## Calculated distance to the site's neighbours and change in volume per atom of point defects in crystals that contain tungsten

Calculations with SevenNet-l3i5 in SevenNet supplied the distance to the site's neighbours and change in volume per atom of the 14 point defects in crystals that contain tungsten shown in the table.

\begin{tabular}{lrrrr}
\hline
crystal & crystal structure & defect & mean distance to neighbours (Å) & change in volume (\%) \\
\hline
WSiC2 & R3m & 25\% P & 2.254 & 11.91 \\
Ti4WC5 & R-3m & 20\% S & 2.508 & 8.81 \\
TiTa3W2N6 & P3m1 & 16.7\% P & 2.501 & 4.40 \\
W3MoSi8 & Pmmm & In-doped, cell of 24 atoms & 2.722 & 2.98 \\
TiTaW2Si4 & Pmm2 & 25\% Zn & 2.873 & 2.64 \\
Li2HfWO6 & R3 & Pt-doped, cell of 40 atoms & 2.110 & 2.22 \\
WSi2 & P6\_222 & 5.56\% As & 2.666 & 1.02 \\
TaW2C & R-3m & In-doped, cell of 28 atoms & 3.007 & 0.88 \\
VAl2Fe4W & P4/mmm & Zn-doped, cell of 32 atoms & 2.589 & 0.82 \\
W & bcc & Mo-doped, cell of 32 atoms & 2.751 & -0.07 \\
Nb3W & Pmmm & 8.33\% Ta, −0.8\% biaxial strain in the (100) plane & 2.841 & -0.12 \\
W3Mo & R-3m & 12.5\% Cr, +1\% biaxial strain in the (0001) plane & 2.732 & -0.39 \\
Na2WO4 & spinel & V-doped, cell of 28 atoms & 1.752 & -1.06 \\
WMoSi4 & C2/m & 16.7\% Fe & 2.591 & -1.10 \\
\hline
\end{tabular}

Across the table, the distance to the site's neighbours and the change in volume per atom vary without a recognizable connection. The distance to the site's neighbours ranges from 1.752 Å for V-doped Na2WO4 to 3.007 Å for In-doped TaW2C. A mean distance to the site's neighbours of 2.794 Å applies to the 3 crystals that contain tantalum, while the rest average 2.501 Å.